## Single layers and their mean nearest-neighbour distance and in-plane Young's modulus

Using SevenNet at the SevenNet-0 level, we obtain the mean nearest-neighbour distance and in-plane Young's modulus for 6 single layers. The table below summarizes them.

| crystal | mean nearest-neighbour distance (Å) | in-plane Young's modulus (N/m) |
|---|---|---|
| Hf2BrN2F | 2.2903 | 84.28 |
| MoSeS | 2.4629 | 71.15 |
| ZnSe | 2.5538 | 54.15 |
| ZrSeS | 2.6237 | 48.22 |
| NbSe2 | 2.6253 | 53.57 |
| MoTe2 | 2.7231 | 44.22 |

Crystals with a larger mean nearest-neighbour distance mostly have a lower in-plane Young's modulus. NbSe2 and ZrSeS depart from the trend. With a mean nearest-neighbour distance of 2.6253 Å, NbSe2 exceeds ZrSeS (2.6237 Å), yet the in-plane Young's modulus of NbSe2, 53.57 N/m, is higher than that of ZrSeS, 48.22 N/m. The mean nearest-neighbour distance spans a range from 2.2903 Å for Hf2BrN2F to 2.7231 Å for MoTe2.